## Single layers: calculated ionisation energy and band gap

The table below lists the ionisation energy and band gap of 13 single layers, as calculated with HSE06 in VASP. Before these calculations, the crystal structures had been relaxed with a different method, PBE+D3(BJ).

```
crystal      ionisation energy (eV)  band gap (eV)
AlCl3                          8.87           6.99
YScCl6                         9.20           5.75
CdCl2                          8.95           5.39
CdBr2                          8.04           4.52
CdI2                           6.96           3.44
ZrNCl                          7.34           2.94
ZrBrN                          6.95           2.64
Hf3TiS8                        6.75           1.51
Bi2Se3                         6.37           1.50
BiSb3Te2Se4                    5.85           1.32
LiHf2CuSe5                     5.17           1.16
TiS3                           5.84           1.14
BiSb3Te6                       5.25           1.11
```

Of the crystals in the table, YScCl6 has the highest ionisation energy, at 9.20 eV, and LiHf2CuSe5 the lowest ionisation energy, at 5.17 eV. Across the table, crystals with a larger band gap mostly have a higher ionisation energy as well, although the link is not strict. Not every pair fits the tendency. The band gap of AlCl3 (6.99 eV) is larger than that of YScCl6 (5.75 eV), but the ionisation energy of AlCl3, 8.87 eV, is lower than the 9.20 eV found for YScCl6.